### Films with (110) faces, calculated work function, surface energy and mean nearest-neighbour distance

Listed are 10 films with (110) faces with their work function, surface energy and mean nearest-neighbour distance, as calculated with LDA in CP2K.

| crystal | crystal structure | film | work function (eV) | surface energy (J/m²) | mean nearest-neighbour distance (Å) |
|---|---|---|---|---|---|
| AlSb(110) | Cmcm | 8.4 Å | 4.965 | 0.51 | 2.70 |
| MgIn(110) | P4/mmm | 9.3 Å | 4.155 | 0.67 | 3.14 |
| Sn(110) | I4_1/amd | 16.5 Å | 4.577 | 0.73 | 2.96 |
| YMg(110) | CsCl type | 13.4 Å | 3.925 | 1.09 | 3.19 |
| Al4Cu(110) | I4/mmm | 6.0 Å | 4.597 | 1.24 | 2.63 |
| CoNiSi4(110) | I4_1/amd | 5.7 Å | 5.076 | 1.99 | 2.27 |
| ZnNi2Cu(110) | Heusler | 4.0 Å | 5.060 | 2.12 | 2.38 |
| ZrSiGe(110) | F222 | 6.6 Å | 4.120 | 2.13 | 2.56 |
| MoB(110) | I4_1/amd | 5.5 Å | 5.233 | 3.41 | 2.02 |
| Mo(110) | bcc | 6.7 Å | 5.260 | 3.51 | 2.63 |

In most cases, the mean nearest-neighbour distance decreases as the surface energy increases. The trend does not hold for Mo(110) and CoNiSi4(110). With 3.51 J/m² against 1.99 J/m², the surface energy of Mo(110) is higher, while its mean nearest-neighbour distance, 2.63 Å against 2.27 Å, is larger. The highest surface energy is found for Mo(110) and the lowest surface energy for AlSb(110), at 3.51 J/m² and 0.51 J/m².